# Calculated elastic constant C11, density and volume per atom for crystals of space group P3m1 that contain phosphorus

For 6 crystals of space group P3m1 that contain phosphorus I calculated the elastic constant C11, density and volume per atom with r2SCAN+D3(BJ)-ATM, using the unnamed plane-wave code. The results are in the table.

```
crystal    C11 (GPa)  density (g/cm³)  volume per atom (Å³)
Al3AsP2        163.1              2.9                  21.1
AlBPN          395.5              3.0                  11.4
Al2InSbP2      127.0              3.9                  24.7
AlGa2As2P      155.6              4.4                  21.7
GaBPN          373.1              4.5                  11.7
InBPN          259.4              5.1                  13.8
```

The elastic constant C11 ranged from 127.0 GPa for Al2InSbP2 up to 395.5 GPa for AlBPN. The ranking by volume per atom was the exact reverse of the ranking by elastic constant C11 for every crystal. With only one element replaced by the next one down its group, the elastic constant C11 went down each time (AlBPN 395.5 GPa, GaBPN 373.1 GPa, InBPN 259.4 GPa). The 3 crystals that contain boron had a mean elastic constant C11 of 342.7 GPa, against 148.6 GPa for the rest.

Whether all of these crystals can be made was not something the calculations could show, and a few exist only on paper.